In this section I turn to 12 point defects in crystals that contain titanium. Their distance to the site's neighbours and change in volume per atom, as listed below, come from calculations with PBEsol that I carried out in Quantum ESPRESSO.

| crystal | crystal structure | defect | mean distance to neighbours (Å) | change in volume (%) |
|---|---|---|---|---|
| KLaTi2O6 | Pmm2 | N-doped, cell of 40 atoms | 2.01 | 0.60 |
| Ti3Nb2CN4 | C2/m | 16.7% Hf | 2.19 | 2.39 |
| ZrTiNO | R3m | 14.3% Nb | 2.25 | 0.69 |
| Zr3Hf2TiN6 | P3m1 | 16.7% O | 2.31 | 0.06 |
| HfTi2N3 | I4/mmm | 10% Zr | 2.23 | 1.58 |
| Zr4TiN5 | R-3m | 20% S | 2.63 | 9.17 |
| Ti4AlN3 | P6_3/mmc | 16.7% Cl | 2.66 | 7.28 |
| MgTiO3 | R-3 | 8.33% P | 2.54 | 9.39 |
| TiIrO4 | Cmmm | In-doped, cell of 24 atoms | 2.11 | 2.27 |
| PbTiO3 | P4mm | Sb-doped, +2% biaxial strain in the (001) plane, cell of 40 atoms | 2.00 | -0.27 |
| TiMoCN | P3m1 | W-doped, cell of 36 atoms | 2.17 | 0.11 |
| MgTiAu2Ge2 | R3m | 25% Sb | 2.77 | 3.57 |

- There is a tendency, though not a strict one, for the distance to the site's neighbours to increase with the change in volume per atom.
- Consider In-doped TiIrO4 and Zr3Hf2TiN6 with 16.7% O. The change in volume per atom is 2.27 % for In-doped TiIrO4 and 0.06 % for Zr3Hf2TiN6 with 16.7% O, so In-doped TiIrO4 has the larger change in volume per atom. Its distance to the site's neighbours, however, is smaller: 2.11 Å, as against 2.31 Å.
- Of the crystals in the table, MgTiO3 with 8.33% P has the largest change in volume per atom, 9.39 %, and Sb-doped PbTiO3 the smallest, -0.27 %.